## Computed density, minimum direct gap and mean nearest-neighbour distance for crystals that contain gallium

The following table holds calculated density, minimum direct gap and mean nearest-neighbour distance for 9 crystals that contain gallium. VASP 6.6.1 was used with revPBE+D3(BJ) for all of them.

| crystal | density (g/cm³) | minimum direct gap (eV) | mean nearest-neighbour distance (Å) |
|---|---|---|---|
| Ga2TeSe (P-3m1) | 5.4 | 0.436 | 2.506 |
| Al2Ga3InP6 (P3m1) | 3.8 | 1.378 | 2.357 |
| GaInP2 (P-4m2) | 4.6 | 1.123 | 2.410 |
| Al2Ga3InN6 (P3m1) | 5.4 | 0.830 | 1.934 |
| Al2GaAs3 (P3m1) | 4.3 | 1.322 | 2.441 |
| Ga2TeSe (R3m) | 5.4 | 0.243 | 2.506 |
| GaInN2 (P-4m2) | 6.5 | 0.318 | 2.022 |
| Al2Ga3InAs6 (P3m1) | 4.9 | 0.350 | 2.457 |
| GaAs (zinc blende) | 5.3 | 0.619 | 2.447 |

Compare the minimum direct gap with the density. Where the minimum direct gap is larger, the density tends to be lower. An exception is Al2Ga3InN6. Its minimum direct gap of 0.830 eV is larger than the 0.350 eV of Al2Ga3InAs6. Its density of 5.4 g/cm³ is higher than the 4.9 g/cm³ of Al2Ga3InAs6. No crystal in the table has a density above that of GaInN2, which is 6.5 g/cm³. No crystal has one below that of Al2Ga3InP6, which is 3.8 g/cm³.